### Crystals of space group Cmm2: density, Young's modulus and bulk modulus

This page collects calculated values of density, Young's modulus and bulk modulus for 11 crystals of space group Cmm2. All calculations were carried out in UPET 0.3.1 with PET-OMat-S.

| crystal | density (g/cm³) | Young's modulus (GPa) | bulk modulus (GPa) |
|---|---|---|---|
| Cu5Ir3 | 14.165 | 183 | 198 |
| Mn4Ni7Pt5 | 12.893 | 227 | 167 |
| ZrFe3Mo3Sn6 | 8.741 | 170 | 120 |
| KEuCu5Pd5 | 8.256 | 110 | 92 |
| ZrFe3Mo3Ge6 | 8.092 | 214 | 158 |
| ZrHfTaNbO8 | 7.360 | 206 | 203 |
| WSiGe2O8 | 6.733 | 317 | 228 |
| ZrFe3Mo3Si6 | 6.366 | 238 | 172 |
| HfTi2NbO8 | 5.895 | 253 | 203 |
| NbCu3Te2S2 | 5.510 | 48 | 65 |
| Mg3Be3Cd2S8 | 2.991 | 73 | 65 |

In this set of crystals, the density shows no clear dependence on the bulk modulus. In the sequence ZrFe3Mo3Si6 6.366 g/cm³, ZrFe3Mo3Ge6 8.092 g/cm³, ZrFe3Mo3Sn6 8.741 g/cm³, where a single element descends its group, each step increases the density.